The table lists the mean nearest-neighbour distance and minimum direct gap of 8 films that contain indium, calculated with PBEsol in the unnamed plane-wave code.

| crystal | crystal structure | film | mean nearest-neighbour distance (Å) | minimum direct gap (eV) |
|---|---|---|---|---|
| GaInO3(100) | C2/m | 19.1 Å | 1.91 | 1.782 |
| InAs(10-10) | wurtzite | 7.4 Å | 2.60 | 0.813 |
| In5P3N2(11-20) | R3m | 7.8 Å | 2.27 | 0.725 |
| In2AsN(11-20) | R3m | 5.8 Å | 2.24 | 0.636 |
| In2CS(11-20) | P3m1 | 7.6 Å | 2.23 | 0.564 |
| InCuSe2(110) | I-42d | 4.1 Å | 2.42 | 1.276 |
| LiInO2(100) | I4_1/amd | 8.7 Å | 2.13 | 2.051 |
| In4AsP3(11-20) | P3m1 | 6.3 Å | 2.54 | 1.179 |

In the table, GaInO3(100) has the smallest mean nearest-neighbour distance, 1.91 Å, and InAs(10-10) the largest, 2.60 Å. The minimum direct gap does not follow the mean nearest-neighbour distance in any clear way.